## The electron affinity and band gap of films that contain gallium

Here we compare 11 films that contain gallium by their electron affinity and band gap. The values are not measured but calculated, with LDA in SIESTA 5.4.2. All structures had first been relaxed with PBE, and the calculations were then done on them.

```
crystal            crystal structure   film  electron affinity (eV)  band gap (eV)
Ga3SbAsP(11-20)                 P3m1  6.2 Å                     4.8          0.330
GaInAs2(11-20)                   R3m  4.2 Å                     3.8          1.560
AlGaSbP(11-20)                   R3m  8.3 Å                     4.1          0.938
AlGaTlP3(010)                   Imm2  8.0 Å                     4.2          1.080
GaIn2Sb2As(11-20)               P3m1  6.7 Å                     4.5          0.359
Ga2In3AsP4(11-20)                R3m  4.1 Å                     3.7          1.800
Li2AlGaO4(010)                  C2/m  7.2 Å                     3.6          2.529
Al2Ga3As5(100)                  Imm2  8.1 Å                     4.1          1.134
InGaZnO4(11-20)                  R3m  5.0 Å                     5.1          1.093
GaP(0001)                       R-3m  6.4 Å                     3.4          1.605
AlGa2SbAs2(010)                   Cm  6.3 Å                     4.9          0.229
```

Of all the crystals listed, InGaZnO4(11-20) has the largest electron affinity (5.1 eV) and GaP(0001) the smallest (3.4 eV). By and large, the electron affinity falls as the band gap rises in this table, so that a larger band gap usually means a smaller electron affinity. Not every pair fits, however. For InGaZnO4(11-20) and GaIn2Sb2As(11-20) the band gap is 1.093 eV and 0.359 eV, and the electron affinity is 5.1 eV and 4.5 eV, so the larger band gap here goes with the larger electron affinity. Although AlGaTlP3(010) and InGaZnO4(11-20) are almost alike in band gap (1.080 eV against 1.093 eV), they are clearly apart in electron affinity, with 4.2 eV and 5.1 eV. Among the crystals listed, 4 contain antimony. Their electron affinity averages 4.6 eV, compared with 4.0 eV for the others.